# Data set of maximum shift of a host atom and defect formation energy for vanadium vacancies

Each row of the table is one of 9 vanadium vacancies, and the columns give the maximum shift of a host atom and defect formation energy. All values come from calculations with SevenNet-l3i5, run in SevenNet.

\begin{tabular}{lrrrr}
\hline
crystal & crystal structure & defect & max. shift of a host atom (Å) & defect formation energy (eV) \\
\hline
VS2 & – & V vacancy, sheet, cell of 35 atoms & 0.077 & 4.8 \\
VC & rock salt & V vacancy, cell of 31 atoms & 0.023 & 4.8 \\
Ta2VC3 & P-3m1 & V vacancy, cell of 23 atoms & 0.066 & 4.7 \\
VSiC2 & P3m1 & V vacancy (site 1 of 2), cell of 31 atoms & 0.142 & 3.9 \\
V3Al & Pm-3n & V vacancy, cell of 31 atoms & 0.172 & 2.0 \\
ZrV2 & cubic Laves & V vacancy, cell of 23 atoms & 0.130 & 1.5 \\
VCoNiSi3 & R3m & V vacancy (4-fold site), cell of 35 atoms & 0.202 & 1.3 \\
VW2N3 & R32 & V vacancy, cell of 23 atoms & 0.097 & 1.2 \\
RbVBr3 & P6\_3/mmc & V vacancy, cell of 29 atoms & 0.458 & -0.3 \\
\hline
\end{tabular}

Averaged over the 3 crystals that contain carbon, the defect formation energy is 4.5 eV. For the remaining crystals the mean is 1.8 eV. The defect formation energy and the maximum shift of a host atom tend to run in opposite directions here: a higher defect formation energy usually comes with a smaller maximum shift of a host atom. Not every pair follows the trend. The V vacancy in V3Al, whose defect formation energy is higher than that of the V vacancy in VW2N3 (2.0 eV versus 1.2 eV), has a maximum shift of a host atom of 0.172 Å, which is larger than the 0.097 Å found for the V vacancy in VW2N3.

All defects are treated as neutral. Their energies refer to atoms exchanged with the pure elements.